The table lists outward shift of the neighbours, maximum shift of a host atom, maximum gap near the Fermi level and maximum atomic spin moment for 6 point defects in crystals that contain silicon. All values were calculated with r2SCAN+D3(BJ) in the unnamed code.

```
crystal,crystal structure,defect,mean outward shift of neighbours (Å),max. shift of a host atom (Å),max. gap near the Fermi level (eV),max. spin moment of an atom (μB)
Mg2SiO4,spinel,"Si vacancy, cell of 55 atoms",0.4,0.36,4.80,0.724
Si3SnO8,Immm,"Si vacancy (site 1 of 2), cell of 47 atoms",0.2,0.24,4.38,0.409
Th2SiGeO8,I-4m2,"Si vacancy, cell of 47 atoms",0.1,0.08,3.80,0.894
Si2GeN4,Imma,"Si vacancy (4-fold site), cell of 55 atoms",0.2,0.25,1.76,0.504
Si3SnC4,P-43m,"Sn vacancy, cell of 63 atoms",0.0,0.05,0.90,0.289
SiGe3Sn2N8,R3m,"Sn vacancy (6-fold site), cell of 27 atoms",0.0,0.09,0.59,0.547
```

Averaged over the 3 crystals that contain oxygen, the outward shift of the neighbours comes to 0.2 Å. Over the others it comes to 0.1 Å. Crystals with a larger maximum gap near the Fermi level mostly have a larger outward shift of the neighbours as well. The tendency does not always hold. For the Si vacancy in Th2SiGeO8, the maximum gap near the Fermi level is larger than for the Si vacancy in Si2GeN4 (3.80 eV against 1.76 eV), and still its outward shift of the neighbours is smaller (0.1 Å against 0.2 Å).